**A survey of volume per atom, density and lattice parameter b in crystals of space group Fddd that contain silicon**

The table below lists the volume per atom, density and lattice parameter b of 6 crystals of space group Fddd that contain silicon, all calculated with SevenNet-l3i5 in SevenNet.

```
crystal  volume per atom (Å³)  density (g/cm³)   b (Å)
ZrSi2                  16.817            4.851  8.4923
Cr2SiO4                11.582            4.016  9.8809
VSi2                   12.744            4.652  7.9578
HfSi2                  16.081            8.077  8.4215
SiO2                   14.038            2.369  9.5152
TiSi2                  14.174            4.063  8.2648
```

- In this set, no crystal exceeds ZrSi2 in volume per atom (16.817 Å³), and none falls below Cr2SiO4 (11.582 Å³).
- As a rule, crystals with a larger volume per atom also tend to have a higher density, though the tendency is not strict.
- A counterexample is provided by ZrSi2 and HfSi2. With a volume per atom of 16.817 Å³, ZrSi2 lies above HfSi2 at 16.081 Å³, but its density, at 4.851 g/cm³, is lower than the 8.077 g/cm³ found for HfSi2.
- To obtain the density, divide the mean atomic mass in u by the volume per atom in Å³, then multiply by 1.6605 to express it in g/cm³.